The following table gives the calculated volume per atom, effective hole mass and minimum direct gap of 15 crystals of four elements. The calculations were carried out with PBEsol in VASP.

```
crystal      structure  volume per atom (Å³)  hole mass (mₑ)  minimum direct gap (eV)
Lu2YAlO6           R-3                  12.2            1.98                      4.0
HfTiPb2O6         I4mm                  13.1            0.51                      2.6
RbKAl2H8          Cmmm                  11.8            0.80                      2.3
WSn3Pb3O12          R3                  14.0            2.94                      2.3
K2AgSbCl6        Fm-3m                  28.7            0.35                      2.3
YAlGa4N6            Cm                  12.1            1.46                      2.2
HfTi2Pb3O9        P4mm                  12.9            0.49                      1.9
Li8SnPbO8         Amm2                  10.7            1.49                      1.9
TaInSn2O6        Fm-3m                  13.6            0.43                      1.9
BaCaSn2O6         Amm2                  13.6            1.36                      1.9
SrAg4Se2I2      P4/mmm                  29.2            0.42                      0.9
Zn2Cd4Se5S        P3m1                  25.7            0.23                      0.6
Cs2Ge2I3Br3         Cm                  37.5            0.06                      0.5
Ga5InAs4P2          R3                  22.6            0.12                      0.4
BaYbMg4Bi4        C2/m                  31.3            0.07                      0.3
```

In general, a larger effective hole mass is accompanied by a smaller volume per atom, although the relation is not strict. An exception is provided by WSn3Pb3O12 and RbKAl2H8. The effective hole mass is larger for WSn3Pb3O12, at 2.94 mₑ compared with 0.80 mₑ, yet the volume per atom of WSn3Pb3O12 is larger, at 14.0 Å³ compared with 11.8 Å³.

Averaged over the 7 crystals that contain oxygen, the volume per atom amounts to 12.9 Å³. For the rest of the table the corresponding mean is 24.9 Å³. At one end of the range lies Cs2Ge2I3Br3, with a volume per atom of 37.5 Å³, and at the other end lies Li8SnPbO8, with a volume per atom of 10.7 Å³.